# Computed bulk modulus and elastic constant C11 of crystals that contain iodine

The table lists the bulk modulus and elastic constant C11 of 13 crystals that contain iodine. All values were calculated with MACE-MPA-0 in MACE 0.3.16.

| crystal | structure | bulk modulus (GPa) | C11 (GPa) |
|---|---|---|---|
| LiPb2IO6 | Fm-3m | 85.4 | 113.20 |
| Sc2BiIO4 | P4/mmm | 84.4 | 148.21 |
| Ni3Sn2IN | R3m | 56.2 | 67.72 |
| SrLi4Se2I2 | P4/mmm | 23.5 | 38.94 |
| BaLi4Se2I2 | P4/mmm | 22.2 | 41.82 |
| CaLi4Se2I2 | P4/mmm | 20.4 | 33.87 |
| Cs2GaAuI6 | P4/mmm | 17.3 | 34.62 |
| CsSrI2Cl | P4/mmm | 13.5 | 31.00 |
| Cs3ICl2 | P-6m2 | 12.4 | 17.82 |
| Cs2YAuI6 | P4/mmm | 11.6 | 38.00 |
| CsIBr2 | R-3m | 11.1 | 17.60 |
| Cs2LiInI6 | P4/mmm | 10.7 | 29.90 |
| Cs4TiSnI12 | R-3m | 7.4 | 12.61 |

Where the bulk modulus was higher, the elastic constant C11 was mostly higher too. Not every pair followed it. CaLi4Se2I2 had a higher bulk modulus than Cs2YAuI6 (20.4 GPa against 11.6 GPa), but an elastic constant C11 of 33.87 GPa, which was lower than the 38.00 GPa of Cs2YAuI6. The 7 crystals that contain caesium averaged 12.0 GPa in bulk modulus, while all other crystals averaged 48.7 GPa. Of all entries, LiPb2IO6 had the highest bulk modulus, at 85.4 GPa, and Cs4TiSnI12 the lowest, at 7.4 GPa. Whether every crystal in this data set can be made was not shown by these calculations. Some are known only on paper.